Crystals of three elements: Young's modulus and mean nearest-neighbour distance

The table lists 13 crystals of three elements with their Young's modulus and mean nearest-neighbour distance. All values were calculated with PET-OMAD-S in UPET.

```
crystal,structure,Young's modulus (GPa),mean nearest-neighbour distance (Å)
KInBr2,P-3m1,15,3.267
K4HBr3,Pm-3m,22,3.221
Mg3Cd5Si4,P-43m,68,2.736
HfAl2Ru,F-43m,84,2.728
Cd5TeSe4,I-4m2,39,2.657
Al3Sb2P,P3m1,76,2.512
Zn5Te3Se2,Cm,64,2.499
BeCd2Se3,I-4m2,56,2.452
ZrHfBe10,P6/mmm,234,2.231
HfWN2,Cm,424,2.187
WMo2C3,P-6m2,554,2.183
Y3GaN4,P-43m,81,2.116
Ge3Sn3N8,C2,124,1.888
```

WMo2C3 has the highest Young's modulus in the table, 554 GPa. KInBr2 has the lowest, 15 GPa. The table shows a trend. When the Young's modulus is higher, the mean nearest-neighbour distance is mostly smaller. Compare HfAl2Ru and BeCd2Se3: Young's modulus 84 GPa and 56 GPa, mean nearest-neighbour distance 2.728 Å and 2.452 Å. Here the crystal with the higher Young's modulus has the larger mean nearest-neighbour distance, against the trend. Compare ZrHfBe10 with Y3GaN4 as well. Their Young's moduli are 234 GPa and 81 GPa, so the Young's modulus of ZrHfBe10 is higher. Their mean nearest-neighbour distances are 2.231 Å and 2.116 Å. The mean nearest-neighbour distance of ZrHfBe10 is thus larger, which again goes against the trend.